This table gives computed volume per atom and maximum zone-centre phonon frequency without LO shift for 19 crystals of space group Cmmm that contain oxygen. The calculations used PBE as implemented in the unnamed plane-wave code.

```
crystal      volume per atom (Å³)  max. phonon at Γ, no LO shift (cm⁻¹)
Mg3ZnO4                      9.76                                 542.0
TaTeO                       18.82                                 562.7
MgZnO2                      12.80                                 569.7
TaSeO                       16.79                                 593.2
TiNbO4                      11.34                                 628.0
IrMoO4                      11.18                                 661.6
Ba2SrTi3O9                  12.72                                 712.7
Zr2Sn3O10                   12.82                                 721.6
CaZr2PbO6                   13.98                                 726.6
TiRuO4                      10.79                                 732.0
ZrGeO4                      11.46                                 756.5
ZrTiO4                      11.85                                 761.6
BaSrHf2O6                   14.52                                 762.9
HfGeO4                      11.33                                 769.4
TiGeO4                      10.24                                 772.6
ScNbO4                      12.11                                 772.8
Zr2TiSiO8                   11.16                                 786.8
Ba4MgZr5O15                 14.83                                 813.5
TiSi2SnO8                    9.77                                 817.6
```

The volume per atom spans from 9.76 Å³ for Mg3ZnO4 to 18.82 Å³ for TaTeO. In this set, the maximum zone-centre phonon frequency without LO shift does not follow the volume per atom in any clear way. The volume per atom barely separates MgZnO2 (12.80 Å³) from Ba2SrTi3O9 (12.72 Å³). The maximum zone-centre phonon frequency without LO shift does, with 569.7 cm⁻¹ against 712.7 cm⁻¹.